Crystals that contain tantalum: calculated mean nearest-neighbour distance, density and formation energy

For 11 crystals that contain tantalum, the table gives the mean nearest-neighbour distance, density and formation energy as we calculate them with MACE-MPA-0, using MACE 0.3.16. The column of mean atomic masses needs no calculation, since the formula fixes it.

| crystal | mean atomic mass (u) | mean nearest-neighbour distance (Å) | density (g/cm³) | formation energy (eV/atom) |
|---|---|---|---|---|
| TaWMo (Amm2) | 153.6 | 2.7623 | 15.4 | −0.1165 |
| NaLiTa2Se6 (Cmmm) | 86.6 | 2.6438 | 6.0 | −0.6575 |
| Ta2Co9Mo (R3m) | 82.4 | 2.4942 | 11.4 | −0.1585 |
| CaTaO3 (cubic perovskite) | 53.8 | 2.1767 | 6.9 | −2.9199 |
| Sr2TaAlO6 (C2/m) | 47.9 | 2.1053 | 6.6 | −3.2309 |
| NaTaO3 (Pnma) | 50.4 | 2.0871 | 6.9 | −2.8139 |
| SrMgTaAlO6 (F-43m) | 41.6 | 2.0739 | 5.9 | −2.9291 |
| TiTa2NbO8 (P-1) | 52.6 | 2.0177 | 7.4 | −2.8530 |
| Hf2TiTaO8 (P-4m2) | 59.5 | 2.0097 | 9.1 | −3.2835 |
| TiTa3O8 (P2/m) | 59.9 | 1.9925 | 8.5 | −2.8919 |
| TaNbAl2O8 (Immm) | 38.0 | 1.9587 | 5.9 | −2.9588 |

TaWMo has the highest formation energy in the table, −0.1165 eV/atom, and Hf2TiTaO8 has the lowest formation energy, −3.2835 eV/atom. Sorting the rows by formation energy shows that the mean atomic mass mostly grows along with it, so a higher formation energy tends to mean a higher mean atomic mass.

The tendency does not hold for NaTaO3 and Hf2TiTaO8. Although NaTaO3 has the higher formation energy of the two, −2.8139 eV/atom against −3.2835 eV/atom, its mean atomic mass of 50.4 u is lower than the 59.5 u of Hf2TiTaO8. The 8 crystals that contain oxygen have a mean formation energy of −2.9851 eV/atom, the others one of −0.3108 eV/atom.

These calculations leave open whether every crystal here can be made. Some of them exist only on paper.